The following table gathers the distance to the site's neighbours and density of states near the Fermi level of 11 point defects in crystals that contain indium. All values come from calculations with PBEsol, carried out in Quantum ESPRESSO.

| crystal | crystal structure | defect | mean distance to neighbours (Å) | DOS within 0.4 eV of the Fermi level (states/eV per atom) |
|---|---|---|---|---|
| GaIn2BiP2 | P3m1 | Si-doped, cell of 24 atoms | 2.45 | 0.11 |
| InAg3 | Cu3Au type | Zn-doped, cell of 32 atoms | 2.87 | 0.30 |
| YIn3N4 | Pm-3m | 6.25% C | 2.36 | 0.33 |
| RbIn6Au4 | P-6m2 | 25% Cu | 2.83 | 0.33 |
| TaNbIn2N4 | P-6m2 | 25% C | 2.24 | 0.36 |
| InN | rock salt | 25% V | 2.28 | 0.37 |
| InBi | P4/nmm | 12.5% Sn | 3.16 | 0.40 |
| In2Pd3PCl | R3m | N-doped, cell of 28 atoms | 2.00 | 0.40 |
| InAuO2 | R-3m | 25% N | 2.13 | 0.45 |
| Ti2InN | P6_3/mmc | S-doped, cell of 32 atoms | 2.26 | 0.54 |
| La3InN | P4/mmm | 25% Bi, −1.2% biaxial strain in the (001) plane | 3.56 | 0.57 |

In the table, La3InN with 25% Bi has the highest density of states near the Fermi level and Si-doped GaIn2BiP2 the lowest, with values of 0.57 states/eV per atom and 0.11 states/eV per atom respectively. Within this set of crystals, the density of states near the Fermi level and the distance to the site's neighbours vary without any clear connection between them.